**Table of volume per atom, formation energy and band gap for crystals of space group I-42d**

The data cover 14 crystals of space group I-42d. Their volume per atom, formation energy and band gap were computed in SIESTA at the LDA level.

| crystal | volume per atom (Å³) | formation energy (eV/atom) | band gap (eV) |
|---|---|---|---|
| LiBO2 | 6.9 | -2.83 | 7.119 |
| AgBO2 | 8.9 | -1.77 | 1.319 |
| AlCuS2 | 17.8 | -0.95 | 1.955 |
| LiAlS2 | 19.1 | -1.44 | 3.200 |
| AlAuS2 | 20.2 | -0.69 | 1.049 |
| AlAgS2 | 20.3 | -0.87 | 2.026 |
| SiSnAs2 | 23.2 | 0.09 | 0.000 |
| SiPbAs2 | 24.1 | 0.04 | 0.000 |
| CdGeAs2 | 24.5 | -0.03 | 0.000 |
| CdSnP2 | 24.7 | -0.06 | 0.443 |
| GePbAs2 | 25.0 | 0.13 | 0.000 |
| CdSnAs2 | 27.5 | -0.07 | 0.000 |
| LiGaTe2 | 28.7 | -0.58 | 1.743 |
| CdSiSb2 | 29.3 | 0.13 | 0.237 |

In the series AlCuS2 1.955 eV, AlAgS2 2.026 eV, AlAuS2 1.049 eV, only one element changes, moving down its group. The band gap rises at some steps and falls at others. The formation energy and the band gap tend to move in opposite directions. Where the formation energy is higher, the band gap is mostly smaller. Against the trend, the band gap of AlAgS2 is larger than that of AgBO2, at 2.026 eV against 1.319 eV. This holds although the formation energy of AlAgS2 is higher, at -0.87 eV/atom against -1.77 eV/atom.